Using VASP 6.6.1 with r2SCAN+D3(BJ), we calculated the outward shift of the neighbours and maximum gap near the Fermi level of 11 point defects in crystals that contain antimony. The table summarises these values.

```
crystal      crystal structure                                             defect  mean outward shift of neighbours (Å)  max. gap near the Fermi level (eV)
BiSbTe2Se                 P2/m                       Sb vacancy, cell of 29 atoms                                  0.07                                0.68
Sb4Te3Se3                  P-1         Se vacancy (3-fold site), cell of 29 atoms                                 −0.15                                0.25
Sb6Te8Se                    Cm  Se-on-Te antisite (site 4 of 5), cell of 30 atoms                                 −0.04                                0.33
Sb2Te3                    R-3m                       Sb vacancy, cell of 34 atoms                                 −0.04                                0.55
Bi3SbTe4Se2                R3m         Se vacancy (site 1 of 2), cell of 29 atoms                                 −0.13                                0.30
BiSb5Te5S4                  Cm         Sb vacancy (site 4 of 5), cell of 29 atoms                                  0.09                                0.36
ScSb3Te4Se2                 Pm  Sb-on-Te antisite (site 1 of 4), cell of 30 atoms                                 −0.14                                0.74
Sb6Te6Se2S                  Cm  Sb-on-Te antisite (site 1 of 4), cell of 30 atoms                                 −0.10                                0.43
Sb2Te2Se                    Cm         Te vacancy (site 1 of 4), cell of 29 atoms                                 −0.19                                0.45
SbAsS3                    C2/m                 S-on-As antisite, cell of 30 atoms                                  0.25                                0.61
BiSb3Se6                   R3m         Sb vacancy (site 2 of 3), cell of 29 atoms                                  0.04                                0.38
```

The outward shift of the neighbours ranges from −0.19 Å for the Te vacancy in Sb2Te2Se up to 0.25 Å for the S-on-As antisite in SbAsS3. Knowing the outward shift of the neighbours of a crystal here tells us little about its maximum gap near the Fermi level. The mean outward shift of the neighbours is −0.08 Å among the 8 crystals that contain selenium and 0.10 Å among the rest.